Calculated substitution energy, distance to the site's neighbours and change in volume per atom for point defects in crystals that contain antimony

This entry collects substitution energy, distance to the site's neighbours and change in volume per atom of 8 point defects in crystals that contain antimony. We calculated everything with PBE, using the unnamed code.

| crystal | crystal structure | defect | substitution energy (eV) | mean distance to neighbours (Å) | change in volume (%) |
|---|---|---|---|---|---|
| Cu3SbSe4 | I-42m | I-doped, cell of 32 atoms | 0.301 | 2.81 | 1.97 |
| Al4In4Sb3AsP4 | R3m | Pb-doped, cell of 32 atoms | 1.188 | 2.79 | 1.50 |
| GaSb | zinc blende | In-doped, cell of 32 atoms | 0.170 | 2.83 | 1.26 |
| GaIn2SbAs2 | P3m1 | Hg-doped, cell of 36 atoms | 0.695 | 2.76 | 0.63 |
| HfTiSbP | P6_3mc | Cl-doped, cell of 32 atoms | 2.026 | 2.62 | 0.33 |
| Ga4SbAsP2 | Amm2 | Ge-doped, cell of 32 atoms | 0.883 | 2.49 | -0.13 |
| Zn2CdSb2P4 | P-42m | Ga-doped, cell of 36 atoms | 0.048 | 2.54 | -0.28 |
| Ga4In2Sb5P | Pm | Mg-doped, cell of 24 atoms | -0.003 | 2.75 | -0.93 |

In-doped GaSb comes out with the largest distance to the site's neighbours, 2.83 Å. The smallest distance to the site's neighbours belongs to Ge-doped Ga4SbAsP2, at 2.49 Å. Distance to the site's neighbours and change in volume per atom tend to go up together here: where the distance to the site's neighbours is larger, the change in volume per atom is mostly larger as well.

Not every pair follows it. For Mg-doped Ga4In2Sb5P the distance to the site's neighbours is 2.75 Å and for Ge-doped Ga4SbAsP2 it is 2.49 Å, but the change in volume per atom of Mg-doped Ga4In2Sb5P (-0.93 %) is smaller than that of Ge-doped Ga4SbAsP2 (-0.13 %). For Hg-doped GaIn2SbAs2 and Mg-doped Ga4In2Sb5P the distance to the site's neighbours is close, 2.76 Å against 2.75 Å. The change in volume per atom is not: 0.63 % against -0.93 %. If we group the 5 crystals that contain phosphorus on their own, their distance to the site's neighbours averages 2.64 Å. The others average 2.80 Å. We treat the defects as neutral and give their energies for exchange of atoms with the pure elements.